Calculations with PBEsol in GPAW 26.7.0 were carried out for 12 films that contain lithium, and the resulting band gap and ionisation energy are collected in the table.

```
crystal         crystal structure                     film  band gap (eV)  ionisation energy (eV)
Li4PH(001)                 I4_1/a                   12.1 Å          1.260                     3.4
Li2CdSiO4(100)               C2/m                   19.2 Å          2.029                     2.6
Li4PCl(11-20)                R-3m                    6.3 Å          1.196                     4.0
Li3Cu2I5(001)                   –  15 Å, Cu at the surface          0.561                     5.0
LiGaSe2(110)                I-42d                    4.2 Å          2.621                     6.1
LiGaTe2(11-20)                R3m                    4.3 Å          2.181                     5.9
LiSbTe2(10-10)              P-3m1                   14.8 Å          0.797                     5.0
Li4BrCl3(010)                C2/m                    9.1 Å          4.716                     6.4
Li2S(110)            antifluorite                   10.1 Å          3.354                     5.4
Li2ScBiS4(010)               C2/m                    3.8 Å          2.759                     5.7
LiCl(001)               rock salt                   12.8 Å          5.909                     7.0
LiCrPBr(11-20)               P3m1                    5.3 Å          0.292                     4.7
```

In terms of band gap, LiCl(001) comes out on top with 5.909 eV, and LiCrPBr(11-20) at the bottom with 0.292 eV. A higher ionisation energy mostly goes together with a larger band gap in this table. A counterexample is given by Li3Cu2I5(001) and Li2CdSiO4(100). Although Li3Cu2I5(001) has the higher ionisation energy (5.0 eV against 2.6 eV), a smaller band gap is obtained for it (0.561 eV against 2.029 eV). Likewise, for LiGaSe2(110) and Li2S(110) the ionisation energy is higher for LiGaSe2(110) (6.1 eV against 5.4 eV), while the band gap of LiGaSe2(110) is smaller (2.621 eV against 3.354 eV).